Overview of electron affinity, minimum direct gap, ionisation energy and mean nearest-neighbour distance in single layers that contain iodine

For 8 single layers that contain iodine, the electron affinity, minimum direct gap, ionisation energy and mean nearest-neighbour distance were calculated with PBE using GPAW 26.7.0, and the results are given below.

```
crystal  electron affinity (eV)  minimum direct gap (eV)  ionisation energy (eV)  mean nearest-neighbour distance (Å)
ZnGeI6                    5.719                    0.463                   6.123                               2.8028
ZnHgI4                    4.245                    2.057                   6.296                               2.6244
PI3                       3.975                    2.091                   6.021                               2.8049
AsI3                      4.046                    2.319                   6.292                               2.8941
SbI3                      4.026                    2.361                   6.251                               3.0585
SnPbI4                    3.962                    2.519                   6.074                               3.2334
BiI3                      4.026                    2.688                   6.599                               3.1203
KI                        1.770                    4.056                   5.825                               3.5275
```

Where the mean nearest-neighbour distance is larger, the minimum direct gap is usually larger too. Compare ZnGeI6 and ZnHgI4: the mean nearest-neighbour distance is 2.8028 Å for ZnGeI6 and 2.6244 Å for ZnHgI4, yet the minimum direct gap of ZnGeI6, 0.463 eV, is smaller than that of ZnHgI4, 2.057 eV.